## Table of density and mean nearest-neighbour distance for crystals of space group I4/mmm that contain nitrogen

I used UPET 0.3.1 with PET-MAD-S 1.6 to calculate the density and mean nearest-neighbour distance of 13 crystals of space group I4/mmm that contain nitrogen. The table collects the results. I did not calculate the mean atomic mass. It follows directly from the formula of each crystal.

| crystal | mean atomic mass (u) | density (g/cm³) | mean nearest-neighbour distance (Å) |
|---|---|---|---|
| Li2GeN2 | 23 | 2.6 | 1.845 |
| Ti2N2O | 28 | 3.3 | 1.888 |
| Mg2ZnN2 | 28 | 4.0 | 1.951 |
| Al2InN3 | 35 | 5.9 | 2.008 |
| Al2GaN3 | 28 | 5.3 | 2.020 |
| Hf2N2O | 80 | 7.6 | 2.025 |
| Zr2N2O | 45 | 4.2 | 2.044 |
| HfTi2CN2 | 52 | 8.2 | 2.128 |
| Sc4AlN5 | 28 | 4.3 | 2.129 |
| Ta2Nb3CN4 | 71 | 10.8 | 2.177 |
| Ti2Nb2C3N | 41 | 6.5 | 2.184 |
| HfNb2CN2 | 67 | 9.9 | 2.205 |
| Zr3HfN4 | 64 | 8.8 | 2.279 |

- As a rule, the mean atomic mass and the density rise together in this table, though not in every case.
- One deviation concerns Hf2N2O and HfNb2CN2: with 80 u against 67 u, Hf2N2O has the higher mean atomic mass, yet its density, 7.6 g/cm³, is lower than the 9.9 g/cm³ of HfNb2CN2.
- The lower density of Hf2N2O comes from the larger volume per atom: 17.4 Å³ for Hf2N2O against 11.3 Å³ for HfNb2CN2. This more than makes up for the heavier atoms of Hf2N2O.
- For Ti2N2O 3.3 g/cm³, Zr2N2O 4.2 g/cm³, Hf2N2O 7.6 g/cm³, I find the density rising with each step down the group.

Calculations of this kind do not show whether all of these crystals can be made, and some of them exist only on paper.